**Formation energy, elastic constant C33 and bulk modulus of crystals that contain arsenic**

This table holds calculated formation energy, elastic constant C33 and bulk modulus for 9 crystals that contain arsenic. The method is PET-OMAD-S, the program UPET.

```json
[
  {"crystal": "In2CuAsTe2", "structure": "I-4m2", "formation energy (eV/atom)": -0.21, "C33 (GPa)": 66, "bulk modulus (GPa)": 50},
  {"crystal": "Al2AsP", "structure": "P3m1", "formation energy (eV/atom)": -0.49, "C33 (GPa)": 148, "bulk modulus (GPa)": 74},
  {"crystal": "In6As5P", "structure": "P3m1", "formation energy (eV/atom)": -0.19, "C33 (GPa)": 103, "bulk modulus (GPa)": 55},
  {"crystal": "In8SbAs4P3", "structure": "R3m", "formation energy (eV/atom)": -0.17, "C33 (GPa)": 102, "bulk modulus (GPa)": 55},
  {"crystal": "Mg2HgAsP", "structure": "P3m1", "formation energy (eV/atom)": -0.36, "C33 (GPa)": 93, "bulk modulus (GPa)": 60},
  {"crystal": "In5As2PN2", "structure": "R3m", "formation energy (eV/atom)": 0.07, "C33 (GPa)": 143, "bulk modulus (GPa)": 72},
  {"crystal": "AlGa2As2N", "structure": "I-4m2", "formation energy (eV/atom)": -0.21, "C33 (GPa)": 120, "bulk modulus (GPa)": 89},
  {"crystal": "Mg3As2", "structure": "P-3m1", "formation energy (eV/atom)": -0.61, "C33 (GPa)": 86, "bulk modulus (GPa)": 54},
  {"crystal": "Ga2InAs2P", "structure": "P3m1", "formation energy (eV/atom)": -0.26, "C33 (GPa)": 127, "bulk modulus (GPa)": 63}
]
```

At 89 GPa, the bulk modulus of AlGa2As2N is the highest in the table. At 50 GPa, that of In2CuAsTe2 is the lowest. A higher elastic constant C33 tends to go with a higher bulk modulus. Against this tendency, In5As2PN2 has a higher elastic constant C33 than AlGa2As2N (143 GPa against 120 GPa) and yet a lower bulk modulus (72 GPa against 89 GPa).